### Computed maximum gap near the Fermi level and substitution energy for bismuth-doped crystals

This table collects calculated maximum gap near the Fermi level and substitution energy for 9 bismuth-doped crystals, obtained with r2SCAN in VASP 6.6.1.

| crystal | crystal structure | defect | max. gap near the Fermi level (eV) | substitution energy (eV) |
|---|---|---|---|---|
| SrTiO3 | cubic perovskite | Bi-doped, cell of 40 atoms | 2.5 | 6.34 |
| Si3SnO8 | Immm | Bi-doped, cell of 48 atoms | 2.0 | 5.05 |
| Mg2GeO4 | spinel | Bi-doped, cell of 56 atoms | 1.9 | 3.54 |
| GaP | zinc blende | Bi-doped, cell of 32 atoms | 1.5 | 1.80 |
| ZnS | R3m | Bi-doped, cell of 30 atoms | 1.3 | 3.46 |
| GeSnO4 | Cmmm | Bi-doped, cell of 24 atoms | 0.8 | 3.22 |
| CdAs2 | I4_122 | Bi-doped, cell of 24 atoms | 0.5 | 0.50 |
| CuAgHgSnS4 | I-4 | Bi-doped, cell of 32 atoms | 0.3 | 1.32 |
| CdGeAs2 | I-42d | Bi-doped, cell of 40 atoms | 0.2 | 1.23 |

Crystals with a larger maximum gap near the Fermi level tend to have a higher substitution energy. Compared with Bi-doped ZnS, Bi-doped GaP goes against the tendency. Its maximum gap near the Fermi level is larger (1.5 eV against 1.3 eV), but its substitution energy is lower (1.80 eV against 3.46 eV).

Bi-doped SrTiO3 has the highest substitution energy in the set, 6.34 eV, while Bi-doped CdAs2 has the lowest substitution energy, 0.50 eV. The 4 crystals that contain oxygen have a mean substitution energy of 4.54 eV. The others have a mean substitution energy of 1.66 eV.

The defects considered here are neutral. Defect energies are given for exchange of atoms with the pure elements.